## Crystals that contain magnesium: band gap and formation energy

For 11 crystals that contain magnesium, the table gives the band gap and formation energy as calculated in Quantum ESPRESSO at the PBE level. Not all of these crystals are necessarily possible to make, and calculations of this kind cannot decide this. Some exist only on paper.

\begin{tabular}{lrr}
\hline
crystal & band gap (eV) & formation energy (eV/atom) \\
\hline
CaMgF4 (Pmn2\_1) & 6.374 & -3.637 \\
Mg2SiGeN4 (P2\_1) & 3.299 & -0.881 \\
MgGaInO4 (Imma) & 2.115 & -1.963 \\
MgSO (R3) & 2.081 & -1.386 \\
Mg3Zn2Cd3Se3S5 (Cm) & 1.552 & -0.922 \\
Mg2TiSnO6 (P4/mmm) & 0.975 & -1.961 \\
Mg2Zn3Cd2Te7 (R3m) & 0.810 & -0.571 \\
Mg14ZnAl (Amm2) & 0.000 & 0.000 \\
MgCo3C (Pm-3m) & 0.000 & -0.064 \\
Mg2CdAg3 (P-3m1) & 0.000 & -0.204 \\
MgSnAs2 (R3m) & 0.000 & -0.262 \\
\hline
\end{tabular}

Compared pair by pair, the crystal whose band gap is larger usually has the lower formation energy. The tendency does not hold for Mg2SiGeN4 and Mg2TiSnO6. Although Mg2SiGeN4 has a larger band gap (3.299 eV against 0.975 eV), its formation energy of -0.881 eV/atom is higher than the -1.961 eV/atom of Mg2TiSnO6.